### Films that contain zirconium: mean nearest-neighbour distance, surface energy, work function and density of states near the Fermi level

We calculate the mean nearest-neighbour distance, surface energy, work function and density of states near the Fermi level of 10 films that contain zirconium with PBE, using the unnamed code, and collect the results in the table below.

```
crystal          crystal structure    film  mean nearest-neighbour distance (Å)  surface energy (J/m²)  work function (eV)  DOS within 0.2 eV of the Fermi level (states/eV per atom)
Zr2Au(100)                  I4/mmm   5.0 Å                                2.899                   1.71                3.65                                                        1.4
Zr2Al(101)                  I4/mcm  16.9 Å                                2.827                   1.64                3.64                                                        1.1
SrZrGa2Ag2(100)               Imm2   4.3 Å                                2.799                   0.84                3.33                                                        1.0
LiZrTa(10-10)             P6_3/mmc   8.2 Å                                2.688                   1.32                3.48                                                        0.9
ZrNiRuSi2(100)               I-4m2   7.7 Å                                2.413                   2.31                4.49                                                        0.8
Zr2SnC(11-20)             P6_3/mmc   5.1 Å                                2.401                   1.86                3.29                                                        0.6
ZrOs(110)                CsCl type  13.9 Å                                2.781                   2.33                4.26                                                        0.6
ZrWSi2(010)                 Pmc2_1   5.0 Å                                2.528                   1.86                4.01                                                        0.5
ZrSi2(110)                    Fddd  11.0 Å                                2.567                   1.97                3.81                                                        0.5
ZrHfN2(001)                   Pmmn  11.0 Å                                2.249                   2.00                3.44                                                        0.4
```

The largest mean nearest-neighbour distance belongs to Zr2Au(100), with 2.899 Å. At the other end, the mean nearest-neighbour distance of ZrHfN2(001) is smallest, with 2.249 Å. The mean nearest-neighbour distance and the density of states near the Fermi level follow a common tendency, with a larger mean nearest-neighbour distance generally going with a higher density of states near the Fermi level. The tendency does not hold for ZrWSi2(010) and Zr2SnC(11-20). With a mean nearest-neighbour distance of 2.528 Å, ZrWSi2(010) exceeds Zr2SnC(11-20) (2.401 Å) in this respect, but its density of states near the Fermi level of 0.5 states/eV per atom is lower than that of Zr2SnC(11-20), which is 0.6 states/eV per atom.